For 11 crystals of three elements, the volume per atom, maximum zone-centre phonon frequency without LO shift and minimum optical phonon frequency were calculated with r2SCAN using VASP, and the table gives the results.

| crystal | volume per atom (Å³) | max. phonon at Γ, no LO shift (cm⁻¹) | min. optical phonon at Γ (cm⁻¹) |
|---|---|---|---|
| BaPbO2 (P4/mmm) | 19.563 | 299.2 | -268.0 |
| SnPbTe2 (Pmm2) | 34.089 | 88.3 | -38.4 |
| CdHg3Se4 (P-43m) | 29.502 | 174.4 | 12.4 |
| K6SeS2 (I4/mmm) | 35.151 | 207.6 | 57.6 |
| Ca2AgSb (Heusler) | 26.769 | 174.1 | 62.6 |
| YTlAu2 (Heusler) | 21.848 | 123.1 | 67.3 |
| GaMoO4 (Cmmm) | 10.480 | 833.3 | 120.5 |
| Ga2InN3 (I-4m2) | 12.733 | 660.7 | 126.5 |
| MgAgSb (half-Heusler) | 22.960 | 170.5 | 133.6 |
| NiRuSi (half-Heusler) | 13.647 | 289.8 | 221.4 |
| TiMoN2 (P-3m1) | 9.828 | 592.5 | 222.1 |

K6SeS2 has the largest volume per atom, 35.151 Å³, while TiMoN2 has the smallest, 9.828 Å³. In most pairs, the crystal with the larger volume per atom has the lower maximum zone-centre phonon frequency without LO shift. Compare K6SeS2 with YTlAu2: the volume per atom is 35.151 Å³ against 21.848 Å³, while the maximum zone-centre phonon frequency without LO shift is 207.6 cm⁻¹ against 123.1 cm⁻¹, so K6SeS2 has the higher maximum zone-centre phonon frequency without LO shift despite the larger volume per atom. CdHg3Se4 and MgAgSb form a further exception. The volume per atom of CdHg3Se4, 29.502 Å³, is larger than the 22.960 Å³ of MgAgSb, but its maximum zone-centre phonon frequency without LO shift, 174.4 cm⁻¹, is higher than the 170.5 cm⁻¹ of MgAgSb. Phonon frequencies below zero in this table are imaginary frequencies and mark the structure as unstable in this form.